I calculated the minimum optical phonon frequency, density, maximum zone-centre phonon frequency without LO shift and mean nearest-neighbour distance of 11 crystals that contain oxygen with MACE-MPA-0, using MACE 0.3.16, and the values are collected below.

```
crystal              min. optical phonon at Γ (cm⁻¹)  density (g/cm³)  max. phonon at Γ, no LO shift (cm⁻¹)  mean nearest-neighbour distance (Å)
YPbPO (P4/mmm)                               -185.54             6.97                                271.56                                 2.66
Sr2TaS2O2 (Imm2)                              -72.76             5.43                                582.83                                 2.35
Hf3SnPb2O9 (P4/mmm)                          -138.34             9.37                                745.60                                 2.25
NbCrS2O2 (Cmmm)                              -101.80             4.34                                698.30                                 2.16
MgCdSn2O4 (Imm2)                               44.43             5.12                                508.86                                 2.10
La2TiNiO6 (P4/mmm)                            -90.84             6.55                                667.54                                 2.08
CaSc2ZrO6 (P2_1/c)                            -88.48             4.01                                719.80                                 2.08
CdCu5O6 (P3m1)                                 26.28             5.89                                487.68                                 1.98
HfGeO4 (I4_1md)                                86.17             7.77                                797.76                                 1.93
CrW3O12 (Pmmm)                               -464.56             5.89                                994.55                                 1.90
Na3TaH6O7 (R3)                                116.62             3.46                               3177.02                                 1.48
```

At the top of the range in mean nearest-neighbour distance is YPbPO with 2.66 Å, at the bottom Na3TaH6O7 with 1.48 Å. The maximum zone-centre phonon frequency without LO shift and the mean nearest-neighbour distance tend to run against each other: a higher maximum zone-centre phonon frequency without LO shift mostly comes with a smaller mean nearest-neighbour distance. This does not hold for Hf3SnPb2O9 and CdCu5O6. With 745.60 cm⁻¹ against 487.68 cm⁻¹, Hf3SnPb2O9 has the higher maximum zone-centre phonon frequency without LO shift, yet its mean nearest-neighbour distance is larger: 2.25 Å against 1.98 Å. In the table, a negative phonon frequency stands for an imaginary one. Where one appears, the structure is not stable in this form. Whether every crystal here can be made is not something these calculations show. Some of them exist only on paper.